Computed distance to the site's neighbours and change in volume per atom for a set of point defects in crystals that contain silicon

The following table gives 14 point defects in crystals that contain silicon together with their distance to the site's neighbours and change in volume per atom, as obtained from MACE-MPA-0 calculations run in MACE.

| crystal | crystal structure | defect | mean distance to neighbours (Å) | change in volume (%) |
|---|---|---|---|---|
| Si5C | C2/m | 2.5% B | 1.7491 | −2.292 |
| MoSi3C4 | P3m1 | B-doped, cell of 32 atoms | 1.9357 | 1.127 |
| Si4SnC5 | R3m | 5% N | 1.9742 | −0.267 |
| SiC | P6_3mc | Mo-doped, cell of 48 atoms | 2.0046 | 1.118 |
| Sc2Si2O7 | C2/m | Ti-doped, cell of 55 atoms | 2.0282 | −1.185 |
| ZrSiC2 | P6_3mc | Lu-doped, +1% biaxial strain in the (0001) plane, cell of 32 atoms | 2.2986 | 0.817 |
| Si2GeC | P3m1 | 5.56% Ga | 2.3447 | 0.018 |
| TiSiC2 | P3m1 | As-doped, cell of 36 atoms | 2.3679 | 2.754 |
| Pd4Pt2Si2Ge | Amm2 | Fe-doped, cell of 36 atoms | 2.3794 | −1.168 |
| Si3Ge | Cm | 8.33% P | 2.3998 | −1.555 |
| TiSi2 | Fddd | 8.33% V | 2.6311 | −0.869 |
| PtSi | Pnma | 25% Zn | 2.6837 | 0.074 |
| WSi2 | I4/mmm | 10% Sn, +2% biaxial strain in the (001) plane | 2.7253 | 1.813 |
| SiSn | Cm | Sb-doped, cell of 32 atoms | 2.7321 | 0.025 |

There is no obvious tendency connecting change in volume per atom and distance to the site's neighbours in this table, so one cannot be used to guess the other.